### Table of distance to the site's neighbours and change in volume per atom for point defects in crystals that contain indium

Each row gives distance to the site's neighbours and change in volume per atom for one of 9 point defects in crystals that contain indium. The numbers were calculated with MACE-MPA-0, using MACE.

| crystal | crystal structure | defect | mean distance to neighbours (Å) | change in volume (%) |
|---|---|---|---|---|
| In2Ni3Se2 | R-3m | S-doped, cell of 28 atoms | 2.166 | -0.79 |
| AlGa4InP6 | P3m1 | Fe-doped, cell of 36 atoms | 2.309 | -0.78 |
| Ga2InAs2P | P3m1 | 25% Si | 2.419 | -1.13 |
| Al2In2AsN3 | Pm | Si-doped, cell of 32 atoms | 2.456 | -0.63 |
| Sc4InN5 | R-3m | S-doped, cell of 30 atoms | 2.502 | 3.48 |
| AlInAs2 | P-4m2 | 6.25% Si | 2.506 | 0.13 |
| InS | Pnnm | Mn-doped, cell of 32 atoms | 2.513 | -0.43 |
| GaInSbAs | R3m | 14.3% Se | 2.759 | 1.11 |
| In3Pd5 | Pbam | 16.7% Al | 2.864 | -2.38 |

The distance to the site's neighbours ranges from 2.166 Å for S-doped In2Ni3Se2 to 2.864 Å for In3Pd5 with 16.7% Al. The table shows no clear link between change in volume per atom and distance to the site's neighbours.